Calculated volume per atom and density for crystals that contain sulfur

This entry collects the volume per atom and density of 13 crystals that contain sulfur. All values come from PET-MAD-S 1.6 calculations run in UPET 0.3.1.

| crystal | volume per atom (Å³) | density (g/cm³) |
|---|---|---|
| Hg2SeS (P3m1) | 27.95 | 7.6 |
| Sn4Se7S (R3m) | 26.58 | 5.5 |
| CdHgS2 (Cm) | 25.78 | 6.1 |
| ZnSnPb3S5 (I4mm) | 25.42 | 6.3 |
| NaLaS2 (I4_1/amd) | 25.34 | 3.7 |
| GaIn3S4 (I422) | 24.45 | 4.6 |
| ZrCdS3 (R-3c) | 22.39 | 4.4 |
| ThS2 (Pnma) | 22.25 | 7.4 |
| Mg3WS6 (Fm-3m) | 21.41 | 3.5 |
| Zn2CdS3 (R3) | 21.41 | 4.4 |
| Li4GeCS6 (Cm) | 19.95 | 2.1 |
| TaNbW2S8 (Cmm2) | 19.36 | 6.4 |
| LuAgSO (I-4m2) | 17.06 | 8.1 |

No consistent pattern links the density to the volume per atom among these crystals. To obtain the density in g/cm³, the mean atomic mass in u is divided by the volume per atom in Å³ and the result is multiplied by 1.6605.

These results say nothing about whether each crystal can be made, and some of the structures exist only on paper.